Crystals of space group C2 that contain sulfur: band gap and Poisson's ratio

The table below lists band gap and Poisson's ratio for 8 crystals of space group C2 that contain sulfur. All values are calculated, using PBEsol in the unnamed code.

```
crystal        band gap (eV)  Poisson's ratio
ScPSe2S2               0.837           0.2667
Ga4Cu2P2SeS3           0.353           0.2931
Ga2Cu2Se3S             0.299           0.3099
Li2In2SeS3             1.964           0.3197
Li2In4Bi2Se3S          0.000           0.3225
In2Cu2Se3S             0.000           0.3400
InCuSeS                0.000           0.3527
In2Ag2SeS3             0.167           0.3794
```

Crystals with a higher Poisson's ratio mostly have a smaller band gap. It's a tendency, not a rule. Compare Li2In2SeS3 with Ga4Cu2P2SeS3. Li2In2SeS3 has a higher Poisson's ratio (0.3197 against 0.2931). Its band gap, though, is larger: 1.964 eV against 0.353 eV. I split the table. The 5 crystals that contain indium average 0.3429 in Poisson's ratio. The remaining ones average 0.2899.